# Fermi velocities of crystals of three elements

The Fermi velocities of 6 crystals of three elements were calculated with r2SCAN in VASP and are tabulated below. The calculations use structures relaxed earlier with r2SCAN+D3(BJ). The column for mean atomic mass reflects the formula alone, not the calculations.

```
crystal  structure  mean atomic mass (u)  mean Fermi velocity (×10⁵ m/s)
TiSeS         P3m1                    53                            2.85
SnSbBr        P3m1                   107                            3.04
SnBiBr        P3m1                   136                            3.53
CuSnO2        P4mm                    54                            4.35
In2BiAs       P4mm                   128                            5.38
B2SbN         Cmm2                    39                            6.23
```

TiSeS has the lowest Fermi velocity (2.85 ×10⁵ m/s), and B2SbN the highest (6.23 ×10⁵ m/s). Here Fermi velocity gives no clear indication of mean atomic mass. Averaged over the 3 crystals that contain tin, the Fermi velocity is 3.64 ×10⁵ m/s, compared with 4.82 ×10⁵ m/s for the rest.